# Point defects in crystals that contain germanium: defect formation energy, maximum gap near the Fermi level and outward shift of the neighbours

The defect formation energy, maximum gap near the Fermi level and outward shift of the neighbours shown here for 10 point defects in crystals that contain germanium were not measured but calculated, with LDA as implemented in Quantum ESPRESSO.

| crystal | crystal structure | defect | defect formation energy (eV) | max. gap near the Fermi level (eV) | mean outward shift of neighbours (Å) |
|---|---|---|---|---|---|
| Si3GeO8 | C2 | Ge-on-Si antisite (site 1 of 2), cell of 24 atoms | 3.821 | 4.5 | 0.117 |
| Ge2SiN4 | Pm | Si vacancy (site 2 of 2), cell of 27 atoms | 11.080 | 2.5 | 0.399 |
| Zr2SiGeO8 | I-4 | O vacancy (next to 1 Si), cell of 23 atoms | 6.357 | 2.0 | -0.190 |
| Ga3InGeO8 | Cm | O vacancy (site 2 of 8), cell of 25 atoms | 4.656 | 2.0 | -0.067 |
| SiGeSnN4 | P2_1/m | Si-on-Ge antisite, cell of 28 atoms | -2.445 | 1.9 | -0.083 |
| ZrGe5N8 | R-3m | Zr-on-Ge antisite (4-fold site), cell of 28 atoms | -2.905 | 1.6 | 0.124 |
| Ge3N4 | P6_3/m | N vacancy (site 2 of 2), cell of 27 atoms | 2.707 | 1.5 | -0.109 |
| GeO2 | P4_2/mnm | O vacancy, cell of 23 atoms | 5.224 | 1.4 | -0.059 |
| Si2GeN4 | R3m | N vacancy (site 1 of 4), cell of 27 atoms | 3.651 | 1.1 | -0.025 |
| Si4Ge3 | R3m | Si-on-Ge antisite (site 3 of 6), cell of 42 atoms | 0.007 | 0.3 | -0.038 |

Among these crystals, the O vacancy in Zr2SiGeO8 had the smallest outward shift of the neighbours (-0.190 Å) and the Si vacancy in Ge2SiN4 the largest (0.399 Å). No clear relation between the outward shift of the neighbours and the maximum gap near the Fermi level was evident in this table.